# Density and volume per atom of elemental crystals

Below are the density and volume per atom for 14 elemental crystals. I computed every value with RPBE in VASP 6.6.1.

```
crystal        density (g/cm³)  volume per atom (Å³)
Tl (bcc)                 10.07                 33.71
Si (I4_1/amd)             3.01                 15.51
C (diamond)               3.46                  5.77
In (P6_3/mmc)             6.62                 28.80
Rh (P6/mmm)              11.58                 14.75
Sn (Pm-3m)                6.52                 30.22
Na (hcp)                  0.96                 39.77
V (Pm-3m)                 5.60                 15.10
Ga (Pm-3n)                5.76                 20.10
Ag (Pm-3m)                8.16                 21.96
Ru (fcc)                 11.95                 14.05
Ge (I4/mmm)               5.99                 20.15
Sn (Immm)                 6.82                 28.89
In (Pm-3n)                6.44                 29.61
```

- The density runs from 0.96 g/cm³ for Na up to 11.95 g/cm³ for Ru.
- Sorting by the density does not bring the volume per atom into any recognisable order.
- Density comes from dividing the mean atomic mass by the volume per atom. In u and Å³ this needs a factor of 1.6605 to give g/cm³.